This table contains 11 crystals that contain scandium with their density of states near the Fermi level, Poisson's ratio and shear modulus, calculated with PBEsol in the unnamed plane-wave code.

```
crystal	DOS within 0.2 eV of the Fermi level (states/eV per atom)	Poisson's ratio	shear modulus (GPa)
Sc2BiP (P6_3/mmc)	0.7	0.37	24
ScAu2 (I4/mmm)	0.4	0.33	54
ScCu (CsCl type)	0.7	0.31	44
ScInCu (P6_3/mmc)	0.7	0.28	46
Sc2ZnGa (P4/mmm)	0.7	0.26	48
YSc2BN4 (I4/mmm)	0.0	0.26	95
Sc6O (P-31m)	1.5	0.25	42
Mg2Sc6O (Fm-3m)	1.1	0.23	43
Sc3ZnO (Pm-3m)	0.4	0.20	82
Sc3HfN4 (Pm-3m)	0.1	0.19	184
LiScGe (P6_3mc)	0.3	0.17	62
```

The data show a general tendency for density of states near the Fermi level to fall as shear modulus rises. The tendency does not hold for Mg2Sc6O compared with Sc2BiP. Although Mg2Sc6O has the higher shear modulus (43 GPa, against 24 GPa for Sc2BiP), its density of states near the Fermi level of 1.1 states/eV per atom is higher than the 0.7 states/eV per atom of Sc2BiP. Of all entries, Sc3HfN4 has the highest shear modulus, at 184 GPa, and Sc2BiP the lowest, at 24 GPa.